The values in the table come from PBEsol calculations in CP2K and give the Young's modulus and Debye temperature of 15 crystals that contain silicon.

```
crystal        structure  Young's modulus (GPa)  elastic Debye temperature (K)
SiC2                P3m1                 485.18                         1262.9
NbCoSi      half-Heusler                 287.46                          552.0
RuSi           CsCl type                 314.73                          536.7
FeNiSi4           P4/mmm                 176.78                          524.8
WSiO4              I-4m2                 222.79                          518.6
TiSi                Cmmm                 155.74                          501.9
Si4Ge3C            P-43m                 151.41                          497.9
TaCoSi      half-Heusler                 311.18                          470.6
Ca6SiGeN2          Fm-3m                 101.08                          453.2
SiGe2               P3m1                 125.54                          406.9
Ca6AuSiN2          Fm-3m                  96.74                          381.9
SrPtSi3             I4mm                 147.25                          370.6
LiPd2Si          Heusler                 123.33                          339.3
CdCuAgSiS4           I-4                  64.68                          282.4
SiPb3              P-4m2                  22.91                          107.5
```

The Young's modulus is highest for SiC2, at 485.18 GPa, and lowest for SiPb3, at 22.91 GPa. On the whole, the Young's modulus rises with the Debye temperature, with some exceptions. The tendency does not hold for FeNiSi4 and TaCoSi. With 524.8 K against 470.6 K, FeNiSi4 has the higher Debye temperature, yet its Young's modulus is lower: 176.78 GPa against 311.18 GPa.